# Notes on crystals of space group P-3m1: formation energy and density

We look at 11 crystals of space group P-3m1 in this table. The formation energy and density were calculated with rev-vdW-DF2, using VASP. Unlike the other columns, the mean atomic mass depends only on the formula.

```
crystal   formation energy (eV/atom)  density (g/cm³)  mean atomic mass (u)
MoSnTe4                        0.012             7.10                120.84
In2TeSe                       −0.368             5.47                109.05
ZrWTeSe3                      −0.712             7.37                106.60
W2Se3S                        −0.647             8.84                106.11
Zr2Te3S                       −0.966             5.89                 99.55
MoSnSe4                       −0.289             6.45                 88.42
NbVSe2S2                      −0.952             5.26                 60.99
MoSnS4                        −0.539             4.71                 57.15
BSbP2                          0.045             4.58                 48.63
Ga2NiS4                       −0.642             3.98                 46.63
Ni2Ge2O5                      −0.866             5.27                 38.07
```

The density spans a range from 3.98 g/cm³ for Ga2NiS4 to 8.84 g/cm³ for W2Se3S. Crystals with a higher density tend to have a higher mean atomic mass as well. The tendency does not always hold. For W2Se3S the density is 8.84 g/cm³, for MoSnTe4 it is 7.10 g/cm³. The mean atomic mass of W2Se3S is 106.11 u, which is lower than the 120.84 u of MoSnTe4. The less dense crystal here is MoSnTe4, even though its atoms weigh more. They simply take up more room, with 28.262 Å³ per atom instead of the 19.922 Å³ found in W2Se3S. Density is mass over volume, and the volume wins in this case. The 5 crystals that contain selenium have a mean density of 6.68 g/cm³. For the others the mean is 5.25 g/cm³. Going down a group gives the series MoSnS4 4.71 g/cm³, MoSnSe4 6.45 g/cm³, MoSnTe4 7.10 g/cm³. The density rises from each member to the next.